# Films with (111) faces compared by work function and density of states near the Fermi level

This table covers 14 films with (111) faces. Its columns hold the work function and density of states near the Fermi level, which we obtain from PBEsol calculations in GPAW. All structures here are relaxed beforehand with PBE.

\begin{tabular}{lrrrr}
\hline
crystal & crystal structure & film & work function (eV) & DOS within 0.2 eV of the Fermi level (states/eV per atom) \\
\hline
K(111) & bcc & 12.1 Å & 2.2 & 0.8 \\
LiCd(111) & Fd-3m & 15.5 Å & 3.1 & 0.4 \\
La2CeSn9(111) & – & 8 Å, La at the surface & 3.9 & 1.0 \\
Ni3Bi2As4(111) & – & 10 Å, Bi at the surface & 4.0 & 0.7 \\
AuBi2(111) & fluorite & 8.2 Å & 4.1 & 0.4 \\
Zr9AlTl2(111) & – & 8 Å, Tl at the surface & 4.2 & 1.7 \\
TiH2(111) & fluorite & 15.3 Å & 4.2 & 0.7 \\
NiSi2(111) & fluorite & 6.3 Å & 4.6 & 0.4 \\
Ta4Au(111) & – & 10 Å, Au at the surface & 4.7 & 1.2 \\
Ni2Au3(111) & – & 12 Å, Ni at the surface & 4.9 & 1.5 \\
Fe3Pt(111) & – & 9 Å, Fe at the surface & 5.0 & 1.2 \\
FeNi6Pt(111) & – & 8 Å, Fe at the surface & 5.1 & 1.4 \\
Pd(111) & fcc & 20.5 Å & 5.4 & 2.3 \\
Pt(111) & – & 12 Å, Pt at the surface & 5.8 & 2.1 \\
\hline
\end{tabular}

On the whole, the crystals with the larger work function also have the higher density of states near the Fermi level. Compare NiSi2(111) and La2CeSn9(111). The work function of NiSi2(111) is larger, 4.6 eV against 3.9 eV, but its density of states near the Fermi level is lower: 0.4 states/eV per atom against 1.0 states/eV per atom.